**Calculated density, formation energy and mean nearest-neighbour distance for crystals that contain carbon**

The following table holds calculated values of the density, formation energy and mean nearest-neighbour distance for 7 crystals that contain carbon. The calculations were done with PET-OMat-S in UPET. The mean atomic mass is not a result of the calculations but follows directly from the formula.

| crystal | density (g/cm³) | formation energy (eV/atom) | mean nearest-neighbour distance (Å) | mean atomic mass (u) |
|---|---|---|---|---|
| TiTa5C6 (P-3m1) | 12.8 | −0.6990 | 2.225 | 85.39 |
| HfTiC (Cmmm) | 8.9 | −0.6601 | 2.187 | 79.46 |
| TaNbC2 (P3m1) | 10.9 | −0.5845 | 2.232 | 74.47 |
| MgSnTeC (R3m) | 5.0 | 0.2822 | 2.352 | 70.66 |
| Ti4MoAs4C (P3m1) | 6.4 | −0.5388 | 2.490 | 59.91 |
| Si2PbC3 (Imm2) | 6.5 | 0.3759 | 1.946 | 49.90 |
| ZrSiC2 (Pm) | 4.9 | −0.2581 | 2.003 | 35.83 |

A tendency can be seen for the formation energy to be lower where the mean atomic mass is higher. This does not hold for MgSnTeC and Ti4MoAs4C. The mean atomic mass of MgSnTeC is higher (70.66 u against 59.91 u), but its formation energy is higher, at 0.2822 eV/atom against −0.5388 eV/atom.